Using MACE, the minimum optical phonon frequency, maximum zone-centre phonon frequency without LO shift and mean nearest-neighbour distance of the 10 crystals that contain molybdenum collected in this table were computed with MACE-MPA-0.

```
crystal,structure,min. optical phonon at Γ (cm⁻¹),"max. phonon at Γ, no LO shift (cm⁻¹)",mean nearest-neighbour distance (Å)
MoSb,WC type,208.41,213.51,2.714
TaMo2Si5Ge,Cm,144.39,380.95,2.606
Co6WMo,P-6m2,119.67,250.82,2.493
HfMo3N4,C2/m,103.70,577.43,2.198
TiMo3N2,Imm2,97.09,511.95,2.100
ReMoB2,I4_1md,90.10,650.42,2.065
Ta2Mo2CN,I-4m2,82.07,454.30,2.071
Co4WMo3,P-6m2,40.50,209.48,2.603
TiIr2Mo5,P-4m2,32.13,225.91,2.537
ZrW2MoN2,Amm2,-71.87,503.53,2.087
```

There is a general tendency for the mean nearest-neighbour distance to be smaller where the maximum zone-centre phonon frequency without LO shift is higher. An exception is HfMo3N4: its maximum zone-centre phonon frequency without LO shift (577.43 cm⁻¹) is higher than that of Ta2Mo2CN (454.30 cm⁻¹), yet its mean nearest-neighbour distance, 2.198 Å, is larger than that of Ta2Mo2CN (2.071 Å). Among these crystals, MoSb has the largest mean nearest-neighbour distance, 2.714 Å, and ReMoB2 the smallest mean nearest-neighbour distance, 2.065 Å. Imaginary phonon frequencies appear in this table with a negative sign. Any such value means that the structure is unstable in this form.